## Computed Poisson's ratio and Debye temperature across crystals that contain niobium

Calculated Poisson's ratio and Debye temperature are given for 12 crystals that contain niobium, using PET-OMat-S as implemented in UPET 0.3.1.

\begin{tabular}{lrr}
\hline
crystal & Poisson's ratio & elastic Debye temperature (K) \\
\hline
NbNiRuSi2 (I-4m2) & 0.35 & 412 \\
Nb3CrC2N2 (Cm) & 0.27 & 698 \\
NbV2SnO8 (Immm) & 0.29 & 603 \\
TiNbWC2 (R3m) & 0.27 & 529 \\
Ta4Nb2CN2 (C2) & 0.32 & 402 \\
Nb6AlIr (Pm-3) & 0.31 & 373 \\
TiNbO4 (Pmn2\_1) & 0.30 & 646 \\
NbMo (Cmm2) & 0.37 & 324 \\
Ta5Nb3C2N2 (Pm) & 0.31 & 395 \\
Nb3AlCuMo3 (Pmm2) & 0.35 & 347 \\
TaNbN2 (Pmma) & 0.28 & 587 \\
HfNb3N4 (C2/c) & 0.27 & 610 \\
\hline
\end{tabular}

Where the Debye temperature is higher, the Poisson's ratio is usually lower. Compared with TiNbWC2, TiNbO4 has a higher Debye temperature (646 K versus 529 K) and yet a higher Poisson's ratio (0.30 versus 0.27). Across the set, Debye temperature spans 324 K (NbMo) to 698 K (Nb3CrC2N2).